The table lists volume per atom and density for 15 crystals with the zinc-blende structure, calculated with CHGNet 0.3.0+D3(BJ) in the chgnet package. Mean atomic masses come from the chemical formulas, not from the calculations.

| crystal | mean atomic mass (u) | volume per atom (Å³) | density (g/cm³) |
|---|---|---|---|
| AlP | 29.0 | 20.17 | 2.39 |
| AlN | 20.5 | 10.44 | 3.26 |
| SiGe | 50.4 | 21.23 | 3.94 |
| GaP | 50.3 | 20.14 | 4.15 |
| AlSb | 74.4 | 28.79 | 4.29 |
| CdS | 72.2 | 25.31 | 4.74 |
| BeTe | 68.3 | 21.75 | 5.22 |
| ZnSe | 72.2 | 22.66 | 5.29 |
| GaAs | 72.3 | 22.38 | 5.37 |
| InAs | 94.9 | 28.38 | 5.55 |
| InSb | 118.3 | 35.26 | 5.57 |
| GaSb | 95.7 | 28.31 | 5.62 |
| ZnTe | 96.5 | 28.26 | 5.67 |
| HgTe | 164.1 | 35.08 | 7.77 |
| GdO | 86.6 | 18.52 | 7.77 |

Of all entries, AlN shows the smallest volume per atom, 10.44 Å³, and InSb the largest volume per atom, 35.26 Å³. Crystals with a larger volume per atom tend to have a higher mean atomic mass as well. Not every pair follows the rule. The volume per atom of BeTe is larger than that of GdO, 21.75 Å³ against 18.52 Å³, yet its mean atomic mass, 68.3 u, is lower than that of GdO, 86.6 u. AlSb and ZnTe likewise go against the tendency. The volume per atom of AlSb is larger (28.79 Å³ against 28.26 Å³), while its mean atomic mass is lower (74.4 u against 96.5 u for ZnTe). The series GaP 20.14 Å³, GaAs 22.38 Å³, GaSb 28.31 Å³ shows the volume per atom increasing steadily down the group.